For 14 crystals of space group R-3c that contain oxygen, the maximum atomic spin moment and band gap on the k-point mesh were calculated with r2SCAN using VASP 6.6.1, and the results are given below. Before these calculations, the structures were relaxed with a different method, PBE+U. Zero stands for any gap under 0.1 eV. The mean atomic mass was not calculated with the method above. It follows from the chemical formula.

| crystal | max. spin moment of an atom (μB) | mean atomic mass (u) | gap on the k-point mesh (eV) |
|---|---|---|---|
| Ba3ScCoO6 | 0.0 | 55.62 | 2.26 |
| Ca3MnNiO6 | 2.8 | 29.99 | 2.22 |
| Sr3CrInO6 | 2.9 | 47.79 | 2.20 |
| Sr3InFeO6 | 4.1 | 48.14 | 1.81 |
| V2CdB2O7 | 1.8 | 28.99 | 1.46 |
| CaNi2B2O7 | 1.9 | 24.26 | 1.16 |
| BaFeC2O6 | 3.7 | 31.32 | 0.75 |
| Sr4VO6 | 0.9 | 45.22 | 0.71 |
| BaMn3O4 | 4.3 | 45.77 | 0.52 |
| Sr3VMnO6 | 4.4 | 42.25 | 0.24 |
| Sr3CrCdO6 | 2.1 | 47.57 | 0.00 |
| Ba3NiIrO6 | 1.6 | 68.99 | 0.00 |
| Ba3NiRhO6 | 1.6 | 60.87 | 0.00 |
| Sr3MnCoO6 | 3.9 | 42.98 | 0.00 |

A similar band gap on the k-point mesh does not mean a similar mean atomic mass here: Ba3ScCoO6 and Ca3MnNiO6 have 2.26 eV and 2.22 eV, but 55.62 u and 29.99 u. No clear connection between the band gap on the k-point mesh and the mean atomic mass can be seen in this table.

These calculations do not show whether all of these crystals can be made, and some of them exist only on paper.